This table collects the maximum zone-centre phonon frequency without LO shift, elastic constant C33, transverse speed of sound and density of 11 crystals of space group P3m1 that contain tin. Each value was calculated in MACE with MACE-MPA-0.

| crystal | max. phonon at Γ, no LO shift (cm⁻¹) | C33 (GPa) | transverse speed of sound (km/s) | density (g/cm³) |
|---|---|---|---|---|
| Ge3Sn2Pb3 | 198 | 35 | 0.880 | 6.7 |
| MgSnPbTe3 | 199 | 65 | 1.819 | 6.4 |
| MgSnPbSe3 | 237 | 80 | 1.897 | 6.2 |
| MgSnPbS3 | 285 | 95 | 2.170 | 5.3 |
| Si3GeSn2 | 379 | 124 | 2.489 | 4.3 |
| Si7Sn5 | 393 | 129 | 2.530 | 4.2 |
| CuPdSn2 | 198 | 140 | 1.652 | 8.4 |
| V3Ge2Sn2C3 | 555 | 145 | 1.909 | 5.8 |
| NiCuSn2 | 221 | 147 | 2.071 | 8.1 |
| InAuPd2Sn | 177 | 159 | 1.482 | 10.7 |
| Ge2SnC3 | 868 | 276 | 3.393 | 5.9 |

The transverse speed of sound ranges from 0.880 km/s for Ge3Sn2Pb3 to 3.393 km/s for Ge2SnC3. The maximum zone-centre phonon frequency without LO shift and the transverse speed of sound tend to rise together: where the maximum zone-centre phonon frequency without LO shift is higher, the transverse speed of sound is mostly higher too. The comparison of V3Ge2Sn2C3 with MgSnPbS3 departs from the trend: the maximum zone-centre phonon frequency without LO shift is 555 cm⁻¹ for V3Ge2Sn2C3 and 285 cm⁻¹ for MgSnPbS3, but the transverse speed of sound is 1.909 km/s and 2.170 km/s, so V3Ge2Sn2C3 has the lower value.